### Crystals of space group R-3 that contain oxygen: lattice parameter a, elastic constant C33 and Debye temperature

Here you will find 8 crystals of space group R-3 that contain oxygen with their lattice parameter a, elastic constant C33 and Debye temperature, each value calculated using PBEsol as implemented in Quantum ESPRESSO 7.5. Not every crystal here has been made, and these calculations cannot tell which ones can be. Some exist only on paper.

```
crystal	a (Å)	C33 (GPa)	elastic Debye temperature (K)
NaSbO3	5.3464	88.2	388.95
Y2ScAlO6	5.4641	243.5	583.84
MgCdC2O6	4.7991	119.0	521.96
ScAlGa2O6	5.1086	277.4	683.58
ZnGeO3	4.9835	263.6	467.53
ZrCdO3	5.5405	172.2	378.88
Si3GeO8	6.4562	550.5	1045.85
ZrCu2WO6	5.1903	254.3	393.00
```

At 1045.85 K, Si3GeO8 tops the table in Debye temperature, while ZrCdO3 sits at the bottom with 378.88 K. Crystals with a higher elastic constant C33 tend to have a higher Debye temperature as well, though the trend has exceptions. Compare ZnGeO3 with Y2ScAlO6. The elastic constant C33 is 263.6 GPa for ZnGeO3 and 243.5 GPa for Y2ScAlO6, so ZnGeO3 has the higher elastic constant C33. Even so, its Debye temperature is lower: 467.53 K against 583.84 K.